The mean nearest-neighbour distance and minimum direct gap given here for 12 crystals that contain bismuth are calculated values (LDA, VASP 6.6.1).

```
crystal	mean nearest-neighbour distance (Å)	minimum direct gap (eV)
La2AlBiO6 (Fm-3m)	2.0824	1.1
Ca2ScBiO6 (P4/mmm)	2.1439	0.3
LaAl2BiO6 (Imm2)	1.9845	3.2
Ba6Na2BiSbO12 (R-3)	2.2436	2.4
TiPbBi2O6 (R3)	2.0760	2.2
Sr2Bi2Se5 (P-3m1)	2.9574	0.5
BiI (C2/m)	3.0617	0.4
AgBiTe2 (R3m)	2.8103	0.6
Bi2Te3 (R3m)	3.0749	0.2
InBiSO2 (I4mm)	2.3592	1.0
LaAl2BiO6 (P4/mmm)	2.0195	3.3
Al3BiO6 (R3)	1.9128	2.8
```

- LaAl2BiO6 (P4/mmm) has the largest minimum direct gap of all entries, 3.3 eV, while Bi2Te3 has the smallest minimum direct gap, 0.2 eV.
- In general, the mean nearest-neighbour distance is smaller where the minimum direct gap is larger.
- Although the minimum direct gap of AgBiTe2 (0.6 eV) is larger than that of Ca2ScBiO6 (0.3 eV), the mean nearest-neighbour distance of AgBiTe2 (2.8103 Å) is larger than that of Ca2ScBiO6 (2.1439 Å).
- The same deviation occurs for Ba6Na2BiSbO12 relative to La2AlBiO6. The larger minimum direct gap belongs to Ba6Na2BiSbO12 (2.4 eV vs. 1.1 eV), but its mean nearest-neighbour distance is larger (2.2436 Å vs. 2.0824 Å).